**Crystals of space group Pnma: formation energy, mean nearest-neighbour distance and density**

We used VASP with LDA to calculate the formation energy, mean nearest-neighbour distance and density of 12 crystals of space group Pnma. The table shows what came out. Only the mean atomic mass is not a calculated result here. It follows from the formula alone.

```
crystal  formation energy (eV/atom)  mean atomic mass (u)  mean nearest-neighbour distance (Å)  density (g/cm³)
PtSi                        -0.7339                 111.6                                2.413           12.556
NiBiO3                      -1.3261                  63.1                                2.002            9.812
NiGe                        -0.3928                  65.7                                2.302            8.534
PdSi                        -0.6303                  67.3                                2.416            7.790
MnP                         -0.7570                  43.0                                2.225            6.541
CuAsTe                       0.0010                  88.7                                2.370            6.230
NiSi                        -0.6066                  43.4                                2.247            6.220
CuAsO                       -0.5361                  51.5                                1.878            6.104
CaCo2O4                     -2.0476                  31.7                                1.945            5.925
CsPbBr3                     -1.5589                 116.0                                3.047            5.615
CuAsS                       -0.2404                  56.8                                2.247            5.116
SrLiSb                      -1.0287                  72.1                                2.938            4.673
```

CsPbBr3 comes out with the largest mean nearest-neighbour distance in the table, 3.047 Å, while CuAsO has the smallest, 1.878 Å. In general, the mean nearest-neighbour distance and the mean atomic mass go up together, although not in every case. This does not hold for NiSi and NiBiO3, though: the mean nearest-neighbour distance of NiSi is larger (2.247 Å compared with 2.002 Å), yet its mean atomic mass is lower than that of NiBiO3 (43.4 u compared with 63.1 u).